### Computed density and maximum zone-centre phonon frequency without LO shift for crystals that contain silver

Computed with PET-OMAD-S (UPET 0.3.1): density and maximum zone-centre phonon frequency without LO shift for 20 crystals that contain silver. Mean atomic mass comes straight from the formula, not from the calculations.

```
crystal      structure  density (g/cm³)  mean atomic mass (u)  max. phonon at Γ, no LO shift (cm⁻¹)
AgI          rock salt             7.27                117.39                                  69.6
Ag3Bi       Cu3Au type            11.28                133.15                                 126.2
Ag5Sn              R32            10.40                109.68                                 160.1
ZrZnAg2        Heusler             9.00                 93.09                                 184.8
AgSn         NiAs type             8.37                113.29                                 189.1
In2Ag2Si            Cm             8.00                 94.69                                 197.7
AgW6              Fmmm            18.16                172.99                                 206.2
CuAg            P4/mmm            10.15                 85.71                                 209.0
ZrAg            P4/nmm             8.54                 99.55                                 212.0
Zn3CuAg           P3m1             7.97                 73.51                                 238.4
Zn2AlAg2As        P4mm             7.36                 74.73                                 249.2
Cu2AgSn          P-6m2             8.50                 88.42                                 250.3
MgGaAgPt         F-43m            10.40                 99.24                                 253.7
AlCoAg2         P4/mmm             8.84                 75.41                                 279.2
TiAlAgRu         F-43m             8.01                 70.95                                 285.1
YAg2PS4           C2/m             5.21                 57.98                                 296.5
TaAgP2            R-3m             8.88                 87.69                                 329.4
LiTa2AgTe6        C2/m             8.32                124.23                                 436.8
AgB3P3              Pm             3.35                 33.32                                1021.5
CdAgC12         P6/mmm             3.00                 26.03                                1543.5
```

CdAgC12 has the highest maximum zone-centre phonon frequency without LO shift (1543.5 cm⁻¹), AgI the lowest (69.6 cm⁻¹). Crystals with a higher mean atomic mass mostly have a lower maximum zone-centre phonon frequency without LO shift. Compare LiTa2AgTe6 and CuAg: the mean atomic mass of LiTa2AgTe6 is higher (124.23 u against 85.71 u), while its maximum zone-centre phonon frequency without LO shift is higher (436.8 cm⁻¹ against 209.0 cm⁻¹).